Each row is one of 9 point defects in crystals that contain tin, and the columns give its change in volume per atom, distance to the site's neighbours and substitution energy as calculated with rVV10 using the unnamed plane-wave code.

```
crystal      crystal structure                      defect  change in volume (%)  mean distance to neighbours (Å)  substitution energy (eV)
Ti2Sn3Se4S6               P3m1  As-doped, cell of 45 atoms                  -0.2                           2.7466                      1.32
TiSnSeS3                  P3m1  Zr-doped, cell of 36 atoms                   1.1                           2.6475                     -0.82
SnS2                    P6_3mc  Li-doped, cell of 24 atoms                  -3.6                           2.5802                      1.97
GeSnBi4Te8                C2/m   P-doped, cell of 28 atoms                  -2.2                           2.7833                      1.08
PtSnSe4                  P-3m1  Sb-doped, cell of 24 atoms                   0.2                           2.8372                      0.59
CuSnO2                    P4mm  In-doped, cell of 32 atoms                   1.3                           2.2263                     -1.70
NbSn2S6                  P-3m1  Cl-doped, cell of 36 atoms                   0.8                           2.7682                     -0.33
CuSn3O4                   P4mm  Al-doped, cell of 32 atoms                   2.4                           1.8407                     -3.91
GeSnSeS                     Pm  In-doped, cell of 32 atoms                   0.3                           2.7582                      0.07
```

Compare the change in volume per atom and substitution energy columns: a larger change in volume per atom tends to go with a lower substitution energy. Not every pair follows this. For As-doped Ti2Sn3Se4S6 and P-doped GeSnBi4Te8 the change in volume per atom is -0.2 % and -2.2 %, and the substitution energy is 1.32 eV and 1.08 eV, so As-doped Ti2Sn3Se4S6 has the larger change in volume per atom but the higher substitution energy.